## Table of minimum optical phonon frequency, formation energy and volume per atom for crystals that contain cobalt

The table below gives the minimum optical phonon frequency, formation energy and volume per atom of 11 crystals that contain cobalt, as calculated with SevenNet-0 in SevenNet. The mean atomic mass is not a result of the calculations but follows directly from the formula.

| crystal | structure | min. optical phonon at Γ (cm⁻¹) | formation energy (eV/atom) | mean atomic mass (u) | volume per atom (Å³) |
|---|---|---|---|---|---|
| BeFeCoSi | F-43m | 120.4 | -0.516 | 38 | 9.7 |
| Fe3Co3Pb2C2 | Pmmm | 55.5 | 0.252 | 78 | 12.1 |
| Co2W | cubic Laves | -96.4 | -0.099 | 101 | 12.2 |
| Nb3Co8 | C2/m | 70.0 | -0.144 | 68 | 12.3 |
| NbCo4Mo | F-43m | 74.0 | -0.153 | 71 | 12.5 |
| Co2Cu4PdPt | P4mm | 46.0 | 0.037 | 84 | 12.6 |
| TiCoSi | P-62m | 106.2 | -0.840 | 45 | 13.0 |
| V4CoNiPt2 | Pm | 76.8 | -0.333 | 89 | 13.2 |
| NbMnAlCo | F-43m | 152.3 | -0.389 | 58 | 13.4 |
| Nb4Co7Ge6 | Im-3m | 56.7 | -0.395 | 72 | 13.5 |
| CoRu11 | Pmm2 | -95.7 | 0.039 | 98 | 13.8 |

Where the mean atomic mass is higher, the minimum optical phonon frequency is mostly lower. Against this tendency, V4CoNiPt2 has a higher mean atomic mass than Nb4Co7Ge6 (89 u against 72 u) and still a higher minimum optical phonon frequency (76.8 cm⁻¹ against 56.7 cm⁻¹).

Where a phonon frequency is listed as negative in the table, an imaginary frequency is meant. The structure in question is therefore not stable in this form.